The table below lists the mean nearest-neighbour distance and surface energy of 14 films with (11-20) faces, calculated with MEAM in LAMMPS 22 Jul 2025.

| crystal | crystal structure | film | mean nearest-neighbour distance (Å) | surface energy (J/m²) |
|---|---|---|---|---|
| Rh(11-20) | hcp | 9.5 Å | 2.668 | 2.89 |
| Zr(11-20) | hcp | 4.8 Å | 3.017 | 2.54 |
| Co2Pd(11-20) | CdI2 type | 5.3 Å | 2.429 | 2.07 |
| NiPt(11-20) | WC type | 5.4 Å | 2.479 | 2.04 |
| Si5C3(11-20) | R3m | 4.8 Å | 1.825 | 2.04 |
| CoPd(11-20) | R-3m | 5.4 Å | 2.538 | 2.03 |
| FePd(11-20) | R-3m | 8.1 Å | 2.582 | 2.02 |
| CoNi(11-20) | R-3m | 3.7 Å | 2.384 | 2.00 |
| Ni2Cu(11-20) | CdI2 type | 5.0 Å | 2.425 | 1.77 |
| Ni2Pd(11-20) | CdI2 type | 5.2 Å | 2.455 | 1.74 |
| CoCu(11-20) | R-3m | 8.6 Å | 2.447 | 1.69 |
| NiCu(11-20) | R-3m | 3.7 Å | 2.424 | 1.63 |
| Al2Ni(11-20) | CdI2 type | 7.0 Å | 2.469 | 1.24 |
| Ag(11-20) | R-3m | 5.7 Å | 2.756 | 0.95 |

The largest mean nearest-neighbour distance in the table belongs to Zr(11-20), with 3.017 Å. The smallest belongs to Si5C3(11-20), with 1.825 Å. Plotting the surface energy against the mean nearest-neighbour distance for these entries gives no recognizable trend. NiPt(11-20) and Al2Ni(11-20) have nearly the same mean nearest-neighbour distance, 2.479 Å and 2.469 Å, but clearly different surface energies: 2.04 J/m² and 1.24 J/m².